Computed band gap, ionisation energy and electron affinity across sheets that contain oxygen

Calculations with HSE06 in VASP 6.6.1 give the band gap, ionisation energy and electron affinity of 13 sheets that contain oxygen, collected in the table below. Before these calculations, the crystal structures had been relaxed with PBE+D3(BJ).

```
crystal             form  band gap (eV)  ionisation energy (eV)  electron affinity (eV)
Si3As2O9    single layer          6.791                     7.8                     1.1
NaBH4O4     single layer          6.244                     7.3                     1.1
MgZnH4O4        3 layers          4.038                     5.1                     1.1
ZrP2H2O6        2 layers          6.109                     7.7                     1.6
Sb2Te2O     single layer          1.389                     5.0                     3.6
Hg2SiO4         2 layers          4.226                     7.8                     3.6
Hg6Si2O7        2 layers          2.808                     6.5                     3.7
Bi4BrCl3O4  single layer          3.623                     8.1                     4.5
SbBrO       single layer          2.596                     7.4                     4.8
Ge2CO2          4 layers          2.837                     8.4                     5.6
CuAuO4F2        2 layers          2.047                     8.1                     6.0
V2O5        single layer          3.576                     9.8                     6.3
TaVO5           2 layers          3.308                     9.6                     6.3
```

- V2O5 tops the list for ionisation energy with 9.8 eV, while Sb2Te2O comes last with 5.0 eV.
- By and large, the higher the ionisation energy, the larger the electron affinity.
- Si3As2O9 and Hg6Si2O7 go against this tendency. Si3As2O9 has the higher ionisation energy (7.8 eV against 6.5 eV), yet its electron affinity is smaller than that of Hg6Si2O7: 1.1 eV compared with 3.7 eV.
- NaBH4O4 and Sb2Te2O break the pattern too: NaBH4O4 has the higher ionisation energy of the two (7.3 eV against 5.0 eV), yet its electron affinity of 1.1 eV is smaller than the 3.6 eV of Sb2Te2O.
- NaBH4O4 and SbBrO have nearly the same ionisation energy, 7.3 eV and 7.4 eV, but clearly different electron affinities: 1.1 eV and 4.8 eV.